This table summarises the effective hole mass and minimum direct gap of 12 crystals that contain tungsten. The values are not measured but were calculated with r2SCAN+rVV10 in VASP. Prior to these calculations, all structures were relaxed with r2SCAN+D3(BJ). The mean atomic mass given in the table is not a result of the calculations but follows directly from the formula.

```
crystal,structure,hole mass (mₑ),mean atomic mass (u),minimum direct gap (eV)
WAsBr,P6_3mc,1.85,112.9,1.15
WSe3,P4/ncc,1.47,105.2,0.58
WSeS,Cm,0.74,98.3,1.67
W2SeS3,Cm,0.69,90.5,1.73
W4SeS7,Cm,0.67,86.6,1.67
WMoTeS3,Pm,0.89,83.9,1.65
WS2,P6_3/mmc,0.64,82.7,1.90
WMo3Se4S4,P3m1,0.94,76.3,1.01
WMo3Se2S6,Cm,0.78,68.5,1.56
WMoS4,Pmmn,0.69,68.0,1.67
WMo3S8,Imm2,0.71,60.7,1.66
WMo3S8,Cm,0.70,60.7,1.64
```

WS2 stands at the upper end of the range, with a minimum direct gap of 1.90 eV, and WSe3 at the lower end, with 0.58 eV. Crystals with a larger minimum direct gap tend, on the whole, to have a smaller effective hole mass. One departure concerns WSeS and WMo3S8 (Cm). With a minimum direct gap of 1.67 eV, WSeS exceeds WMo3S8 (Cm) (1.64 eV), while its effective hole mass, at 0.74 mₑ, is larger than that of WMo3S8 (Cm), at 0.70 mₑ.